Using GPAW 26.7.0 and PBE, we calculated the volume per atom, transverse speed of sound, Poisson's ratio and longitudinal speed of sound for 6 crystals of space group P4/mmm, and the table shows the results.

```
crystal,volume per atom (Å³),transverse speed of sound (km/s),Poisson's ratio,longitudinal speed of sound (km/s)
NaAgCl2,22.4,1.73,0.347,3.581
Pb2SeS,28.5,1.91,0.259,3.352
CuRh,13.3,2.28,0.366,4.973
YPbPTe,28.8,2.29,0.256,4.004
NbCu,15.1,2.49,0.352,5.207
ZrHfC2,12.8,4.26,0.202,6.971
```

No crystal in the table exceeds the volume per atom of YPbPTe, at 28.8 Å³, and none falls below that of ZrHfC2, at 12.8 Å³. There is a clear tendency here for a larger volume per atom to come with a lower longitudinal speed of sound. YPbPTe and NaAgCl2 go against this trend. YPbPTe has the larger volume per atom (28.8 Å³ against 22.4 Å³), yet its longitudinal speed of sound is higher, at 4.004 km/s against 3.581 km/s.